### Table of band gaps for crystals of four elements

For 13 crystals of four elements we calculated the band gaps with HSE06, using VASP, and the results are collected in the following table. The crystal structures had been relaxed with LDA before these calculations. Unlike the other columns, the mean atomic mass is not calculated here but taken from the formula.

```
crystal      structure  mean atomic mass (u)  band gap (eV)
YSc3AlN5            Cm                 32.08            1.3
LaScAl2O6          R32                 33.38            5.6
YSc2InO6            R3                 38.96            5.5
Ba2SrTi3O9        P4mm                 43.32            3.3
Ba2Si2SnO8        P4bm                 44.43            4.8
YScTa2O8            C2                 51.98            5.4
Ba2TiSnO6        Fm-3m                 53.72            4.8
LaYTa2O8            P2                 59.81            5.6
BaSrPb2O6       P4/mmm                 73.53            0.0
Os2P2NCl            Pc                 81.98            0.9
Sc2GeTe2Se2       Imm2                 82.24            0.9
Ba6ZrSnO2       P4/mmm                106.59            0.0
Pb4Te2SeS         C2/m                149.38            0.8
```

Among the crystals that contain oxygen, 9 in all, the mean band gap is 3.9 eV, while the remaining crystals average 1.0 eV. Crystals with a larger band gap mostly have a lower mean atomic mass. Not every pair fits. LaYTa2O8 has a band gap of 5.6 eV and YSc3AlN5 one of 1.3 eV, so the band gap of LaYTa2O8 is larger, but the mean atomic mass of LaYTa2O8 is higher: 59.81 u, compared with 32.08 u for YSc3AlN5.